In this experiment 9 crystals that contain indium were calculated with PBE in the unnamed plane-wave code, and their mean nearest-neighbour distance and minimum direct gap are set out below.

| crystal | mean nearest-neighbour distance (Å) | minimum direct gap (eV) |
|---|---|---|
| GaIn3O6 (R-3) | 2.08 | 1.241 |
| YIn3O6 (R3) | 2.17 | 1.979 |
| Sc4AlInN6 (C2/m) | 2.19 | 1.144 |
| GaIn2BP4 (Pm) | 2.24 | 0.210 |
| ScInN2 (P4/mmm) | 2.30 | 0.688 |
| AlInAs2 (Pmn2_1) | 2.52 | 0.452 |
| InCl (Cmcm) | 2.87 | 1.662 |
| YInPb2Te5 (P2_1) | 2.96 | 1.153 |
| K2In2IBr2Cl (P4mm) | 3.27 | 2.461 |

As far as this table goes, the mean nearest-neighbour distance does not follow the minimum direct gap in any clear way. The largest minimum direct gap belongs to K2In2IBr2Cl (2.461 eV) and the smallest to GaIn2BP4 (0.210 eV). Similar values of minimum direct gap need not imply similar values of mean nearest-neighbour distance: Sc4AlInN6 and YInPb2Te5 have 1.144 eV and 1.153 eV, but 2.19 Å and 2.96 Å. Calculations such as these leave open whether all of the crystals can be produced. Some exist only on paper.